# Calculated maximum shift of a host atom and defect formation energy of molybdenum vacancies

For 15 molybdenum vacancies, the table gives the maximum shift of a host atom and defect formation energy as calculated with MACE-MPA-0+D3(BJ) in MACE.

| crystal | crystal structure | defect | max. shift of a host atom (Å) | defect formation energy (eV) |
|---|---|---|---|---|
| Mo2TeSe2S | P3m1 | Mo vacancy (next to 3 Se and 3 Te), +1.6% biaxial strain in the (0001) plane, cell of 23 atoms | 0.214 | 2.788 |
| WMoTe2S2 | P3m1 | Mo vacancy (next to 3 S and 3 Te), cell of 35 atoms | 0.215 | 2.853 |
| WMoSe4 | Pmma | Mo vacancy, cell of 23 atoms | 0.156 | 3.669 |
| WMoTeSe3 | Imm2 | Mo vacancy, cell of 23 atoms | 0.344 | 3.703 |
| W2Mo2Se7S | P3m1 | Mo vacancy (next to 6 Se), cell of 35 atoms | 0.176 | 3.747 |
| Mo4Se7S | Cm | Mo vacancy (site 4 of 4), cell of 23 atoms | 0.167 | 3.916 |
| WMo3Se4S4 | P3m1 | Mo vacancy (site 3 of 3), cell of 35 atoms | 0.154 | 4.213 |
| MoSeS | P3m1 | Mo vacancy (site 1 of 4), cell of 35 atoms | 0.146 | 4.326 |
| WMoSe2S2 | Pm | Mo vacancy (site 2 of 2), cell of 23 atoms | 0.205 | 4.395 |
| Mo4TeSe4S3 | P3m1 | Mo vacancy (site 2 of 4), cell of 47 atoms | 0.163 | 4.416 |
| Mo2Se3S | P3m1 | Mo vacancy (next to 3 S and 3 Se), cell of 23 atoms | 0.155 | 4.436 |
| WMo3Se2S6 | P-6m2 | Mo vacancy (site 1 of 2), cell of 35 atoms | 0.115 | 5.270 |
| WMoSeS3 | P3m1 | Mo vacancy (next to 6 S), cell of 35 atoms | 0.147 | 5.425 |
| WMoS4 | P-6m2 | Mo vacancy, cell of 23 atoms | 0.130 | 5.567 |
| MoS2 | P6_3/mmc | Mo vacancy, cell of 23 atoms | 0.115 | 5.687 |

Although the defect formation energy of the Mo vacancy in WMoSe4 (3.669 eV) is close to that of the Mo vacancy in WMoTeSe3 (3.703 eV), the two differ clearly in maximum shift of a host atom, with 0.156 Å and 0.344 Å. A higher defect formation energy largely goes together with a smaller maximum shift of a host atom, though not for every pair of crystals. The Mo vacancy in WMoSe2S2 departs from this trend: its defect formation energy is higher than that of the Mo vacancy in WMoSe4 (4.395 eV against 3.669 eV), yet its maximum shift of a host atom is larger (0.205 Å against 0.156 Å). Averaged over the 4 crystals that contain tellurium, the maximum shift of a host atom is 0.234 Å, compared with 0.151 Å for the rest.

The defect energies describe neutral defects, with atoms exchanged with the pure elements.